Minimum direct gaps for a set of crystals that contain oxygen

Calculations with rev-vdW-DF2, carried out in VASP 6.6.1, provide the minimum direct gaps of the 10 crystals that contain oxygen listed in the table below. Prior to these calculations, the crystal structures were relaxed with PBE. It should be kept in mind that the mean atomic mass follows from the formula and is therefore not an outcome of the calculations.

| crystal | minimum direct gap (eV) | mean atomic mass (u) |
|---|---|---|
| HfO2 (Pca2_1) | 4.51 | 70.2 |
| ZrHfO4 (Pmmn) | 4.18 | 55.6 |
| ZrHf3O8 (P4/mmm) | 3.48 | 62.9 |
| KSbO3 (R-3) | 2.74 | 41.8 |
| LiNbO3 (R-3c) | 2.61 | 29.6 |
| Hf3GeO8 (P2/m) | 2.38 | 61.3 |
| In2Ge2O7 (C2/m) | 1.76 | 44.3 |
| WO3 (P-42_1m) | 1.23 | 58.0 |
| GeSn3O8 (P2/m) | 0.62 | 46.4 |
| WO3 (P4/nmm) | 0.48 | 58.0 |

There is no evident relation in this table between the minimum direct gap of a crystal and its mean atomic mass. The 4 crystals that contain hafnium have a mean minimum direct gap of 3.64 eV, against 1.57 eV for the remaining crystals.